## Distance to the site's neighbours and change in volume per atom of molybdenum-doped crystals

Below are the distance to the site's neighbours and change in volume per atom for 8 molybdenum-doped crystals. All values come from PET-OMAD-S calculations that I ran in UPET.

| crystal | crystal structure | defect | mean distance to neighbours (Å) | change in volume (%) |
|---|---|---|---|---|
| Nb3Sn | Pm-3n | Mo-doped, cell of 32 atoms | 3.036 | -0.48 |
| NbRh | P4/mmm | Mo-doped, cell of 32 atoms | 2.750 | -0.39 |
| Ta3NbC4 | Cmmm | Mo-doped, cell of 32 atoms | 2.221 | -0.36 |
| Re | hcp | Mo-doped, cell of 36 atoms | 2.758 | 0.19 |
| TaNbO5 | Pm | Mo-doped, cell of 28 atoms | 1.939 | -0.71 |
| TaNbP2 | P-6m2 | Mo-doped, cell of 36 atoms | 2.489 | -0.49 |
| Nb3Al | Pm-3n | Mo-doped, cell of 32 atoms | 2.963 | -0.59 |
| WO3 | P4/nmm | Mo-doped, −1% biaxial strain in the (001) plane, cell of 32 atoms | 1.853 | 0.18 |

Knowing the change in volume per atom of a crystal in this set tells me little about its distance to the site's neighbours.